In the following table, 16 crystals that contain iron are compared by their maximum atomic spin moment and degree of spin polarisation near the Fermi level. These values come from calculations with PBEsol in FLEUR MaX-R8.1. The mean atomic mass is included for comparison. It is found from the formula rather than from the calculations.

```
crystal                    max. spin moment of an atom (μB)  degree of spin polarisation (%)  mean atomic mass (u)
La2MnFeSi2 (P-4m2)                                    1.550                            43.60                  74.1
FeRu (Fd-3m)                                          1.675                             9.66                  78.5
MnAlFe2 (Heusler)                                     2.136                            77.95                  48.4
Fe3CoNi (R3m)                                         2.194                             6.21                  57.0
LaFeS3 (cubic perovskite)                             2.208                            70.10                  58.2
FeCoNi (P3m1)                                         2.319                            58.48                  57.8
Fe4Co2NiPt (Amm2)                                     2.737                            59.68                  74.4
FeNi3 (I4/mmm)                                        2.754                            66.32                  58.0
FeCo2Pd2 (R3m)                                        2.767                            59.69                  77.3
Fe3CoAuPd (Amm2)                                      2.811                            54.94                  88.3
MnFe2Ni5 (C222)                                       2.818                            34.70                  57.5
Fe5Co2PdPt2 (P4/mmm)                                  2.882                            51.64                  89.4
FeNi2Pt (Cmmm)                                        2.938                            60.35                  92.1
FeNiPt2 (P4/mmm)                                      3.157                            53.80                 126.2
FeRh (CsCl type)                                      3.174                            77.72                  79.4
FeSbO3 (R3c)                                          3.796                            46.24                  45.1
```

The degree of spin polarisation near the Fermi level ranges from 6.21 % for Fe3CoNi up to 77.95 % for MnAlFe2. The degree of spin polarisation near the Fermi level and the maximum atomic spin moment do not seem to be related in any clear way for these crystals. MnAlFe2 and FeRh have nearly the same degree of spin polarisation near the Fermi level (77.95 % and 77.72 %), but their maximum atomic spin moment is clearly different, 2.136 μB for MnAlFe2 and 3.174 μB for FeRh.